**Ionisation energy, electron affinity and band gap of films with (010) faces**

This table collects calculated ionisation energy, electron affinity and band gap for 15 films with (010) faces, obtained with AM05 in SIESTA. Before these calculations, the structures were relaxed with PBEsol.

| crystal | crystal structure | film | ionisation energy (eV) | electron affinity (eV) | band gap (eV) |
|---|---|---|---|---|---|
| Ba2TaBiO6(010) | C2/m | 9.0 Å | 4.075 | 3.1 | 0.97 |
| SnPb2TeSe2(010) | Imm2 | 9.3 Å | 4.216 | 3.7 | 0.50 |
| SiGe(010) | C2/c | 11.8 Å, H-capped | 4.344 | 3.4 | 0.99 |
| SrCaCd4Sb4(010) | C2/m | 4.7 Å | 4.376 | 2.9 | 1.48 |
| MgSnO2(010) | P2_1/m | 3.5 Å | 4.432 | 2.7 | 1.72 |
| In3SbP2(010) | Imm2 | 12.9 Å | 4.470 | 3.8 | 0.62 |
| SiSn(010) | Cm | 6.3 Å, H-capped | 4.539 | 3.2 | 1.31 |
| CdHg2Te3(010) | Imm2 | 13.8 Å | 4.928 | 4.1 | 0.85 |
| SiGeAs2O(010) | Cc | 12.7 Å | 5.093 | 4.2 | 0.89 |
| MgSiN2(010) | Pna2_1 | 12.9 Å | 5.315 | 2.2 | 3.15 |
| BaAg2SnSe4(010) | I222 | 3.7 Å | 5.482 | 3.4 | 2.04 |
| GaInS3(010) | Cc | 13.3 Å | 5.786 | 4.2 | 1.62 |
| TaNbO5(010) | Cm | 7.7 Å | 6.205 | 3.9 | 2.29 |
| TaAlO4(010) | Pbcn | 16.9 Å | 6.886 | 3.7 | 3.14 |
| YTaO4(010) | P2/c | 16.3 Å | 7.375 | 3.3 | 4.04 |

- As a tendency, the ionisation energy increases with the band gap.
- The tendency does not hold for SrCaCd4Sb4(010) and CdHg2Te3(010). Although SrCaCd4Sb4(010) has a larger band gap, 1.48 eV against 0.85 eV, its ionisation energy of 4.376 eV is lower than the 4.928 eV of CdHg2Te3(010).
- The 4 crystals that contain tantalum have a mean band gap of 2.61 eV. The others have a mean band gap of 1.38 eV.